## Films that contain cobalt compared by density of states near the Fermi level, maximum atomic spin moment and work function

The table below lists the density of states near the Fermi level, maximum atomic spin moment and work function of 11 films that contain cobalt, as calculated with RPBE in VASP. The calculations start from structures that had already been relaxed at the PBEsol level.

```
crystal        crystal structure                    film  DOS within 0.2 eV of the Fermi level (states/eV per atom)  max. spin moment of an atom (μB)  work function (eV)
FeCo(111)                      –  8 Å, Fe at the surface                                                       1.24                             2.437               4.949
CoNiPd2(110)                Pmm2                   4.3 Å                                                       1.19                             2.013               4.825
MnFe2Co(110)                P4mm                   7.9 Å                                                       1.16                             3.015               4.606
FeCo2Ni2(100)               C2/m                  14.2 Å                                                       1.12                             2.682               4.417
CoCu(11-20)              WC type                   6.1 Å                                                       1.05                             1.847               4.295
CoPd(111)                      –  8 Å, Pd at the surface                                                       0.85                             1.746               4.823
Co2Cu2Ag(001)               C2/m                   4.3 Å                                                       0.85                             1.879               3.960
InFeCo2(110)             Heusler                   8.3 Å                                                       0.85                             2.810               4.339
CoCu2(110)                I4/mmm                   8.7 Å                                                       0.80                             1.785               4.365
CoCu3(110)                P4/mmm                   7.0 Å                                                       0.65                             1.799               4.320
CoAu(111)                      –  8 Å, Au at the surface                                                       0.41                             1.665               4.744
```

At the upper end of the maximum atomic spin moment values stands MnFe2Co(110), with 3.015 μB. At the lower end stands CoAu(111), with 1.665 μB. A tendency can be seen for the density of states near the Fermi level to be higher in those crystals whose maximum atomic spin moment is larger. One departure from this pattern concerns InFeCo2(110) and CoNiPd2(110). The maximum atomic spin moment of InFeCo2(110) is larger (2.810 μB against 2.013 μB), while its density of states near the Fermi level is lower (0.85 states/eV per atom against 1.19 states/eV per atom). For the subset of 4 crystals that contain iron, the average maximum atomic spin moment amounts to 2.736 μB, whereas the other crystals give an average of 1.819 μB.